**Table of band gap and maximum atomic spin moment for crystals that contain oxygen**

Here are 11 crystals that contain oxygen with their band gap and maximum atomic spin moment. The values were calculated with PBEsol+U, using SIESTA. Before these calculations, the structures were relaxed with PBE, which is a different method from the one used for the values here. I should add that the mean atomic mass was not calculated in the runs. You get it from the formula alone.

```
crystal    structure  mean atomic mass (u)  band gap (eV)  max. spin moment of an atom (μB)
Co2WMoO8          P2                 43.80          0.000                               2.7
CoO            I-4m2                 37.47          0.520                               2.5
ZrHf2MoO8       Amm2                 56.01          0.565                               1.6
SrCrO2        P4/mmm                 42.90          0.766                               3.5
CrPbO2        P4/mmm                 72.80          0.904                               3.6
NaFeAsO4        Pnma                 31.11          1.147                               3.7
KCoO2          I-42d                 32.51          1.153                               2.8
Ti2MnNiO6         R3                 30.54          1.862                               4.5
FeHO2           Pnma                 22.21          1.917                               4.2
Ti2MnZnO6         R3                 31.20          2.247                               4.6
LiNbMnO4      P4_322                 31.25          2.438                               4.6
```

As a rough guide, the crystals whose maximum atomic spin moment is larger are mostly also the ones whose band gap is larger. The tendency does not hold for Co2WMoO8 and ZrHf2MoO8. Although Co2WMoO8 has a larger maximum atomic spin moment (2.7 μB against 1.6 μB), its band gap (0.000 eV) is smaller than that of ZrHf2MoO8 (0.565 eV). LiNbMnO4 has the largest band gap in the table, at 2.438 eV. The smallest band gap belongs to Co2WMoO8, at 0.000 eV.